For 9 crystals of space group R-3 we calculated the densities with PBE, using VASP 6.6.1. The results are collected in the table below. The mean atomic mass follows from the formula, so it does not depend on the method used.

| crystal | mean atomic mass (u) | density (g/cm³) |
|---|---|---|
| AlCu6 | 58.3 | 7.848 |
| Nb2MoTe6 | 116.4 | 6.541 |
| Zr | 91.2 | 6.113 |
| SiGe6 | 66.3 | 4.721 |
| MgBe2I6 | 89.3 | 3.741 |
| Si4Ge3 | 47.2 | 3.610 |
| LiY3 | 68.4 | 3.549 |
| Si6N | 26.1 | 3.364 |
| Si6C | 25.8 | 2.528 |

The density spans a range from 2.528 g/cm³ for Si6C up to 7.848 g/cm³ for AlCu6. In most rows, a higher mean atomic mass is paired with a higher density. Treat this as a tendency, not a rule. A counterexample: MgBe2I6 (mean atomic mass 89.3 u, density 3.741 g/cm³) and AlCu6 (mean atomic mass 58.3 u, density 7.848 g/cm³). The mean atomic mass of MgBe2I6 is higher, yet its density is lower. Density equals mean atomic mass divided by volume per atom. The atoms of MgBe2I6 are heavier than those of AlCu6, but they occupy 39.6 Å³ each against 12.3 Å³. The larger volume is enough to make MgBe2I6 the less dense crystal. The mean density is 3.556 g/cm³ among the 4 crystals that contain silicon and 5.558 g/cm³ among those that do not.